Calculated minimum direct gaps of crystals of space group C2/c

Below are the minimum direct gaps of 12 crystals of space group C2/c. They were calculated with SCAN. The program was VASP. The crystal structures had been relaxed beforehand with a different method, PBEsol. Mean atomic mass comes directly from the formula. The calculations do not produce it.

```
crystal    mean atomic mass (u)  minimum direct gap (eV)
Cd2P3I                       74                     1.93
NaScSi2O6                    22                     5.91
Zn2Te3O8                     49                     3.61
Sr2ScTaO6                    50                     3.96
ScAuO3                       58                     1.47
Y2ZrO5                       44                     4.95
PdSeO4                       42                     1.89
AlAuO3                       54                     2.13
SbO2                         51                     2.73
KFeSe2                       63                     1.05
SbS2                         62                     0.75
SbSe2                        93                     0.37
```

- The largest minimum direct gap belongs to NaScSi2O6. The smallest minimum direct gap belongs to SbSe2.
- Crystals with a higher mean atomic mass mostly have a smaller minimum direct gap.
- Sr2ScTaO6 and PdSeO4 go against this tendency. The mean atomic mass of Sr2ScTaO6 is higher, at 50 u against 42 u. Yet its minimum direct gap is larger, at 3.96 eV against 1.89 eV.
- Take SbO2 2.73 eV, SbS2 0.75 eV, SbSe2 0.37 eV. These crystals differ in one element only, which moves down its group. The minimum direct gap falls every time.
- The 8 crystals that contain oxygen have a mean minimum direct gap of 3.33 eV. The remaining crystals have a mean of 1.02 eV.